**Band gap, Debye temperature and Poisson's ratio of crystals of three elements**

We ran AM05 calculations in VASP for 6 crystals of three elements. The table shows the resulting band gap, Debye temperature and Poisson's ratio.

| crystal | band gap (eV) | elastic Debye temperature (K) | Poisson's ratio |
|---|---|---|---|
| La3SnO (Pm-3m) | 0.00 | 262 | 0.28 |
| ThNiSn (half-Heusler) | 0.19 | 270 | 0.29 |
| TiSiO4 (F-43m) | 4.05 | 457 | 0.40 |
| Ti4C3N (Pm-3m) | 0.00 | 978 | 0.20 |
| La3ZrO (Pm-3m) | 0.00 | 246 | 0.29 |
| Cd2SeS (P-4m2) | 0.78 | 205 | 0.35 |

Crystals with a larger band gap tend to have a higher Poisson's ratio as well. AM05 tends to give band gaps that are too small compared with measurements.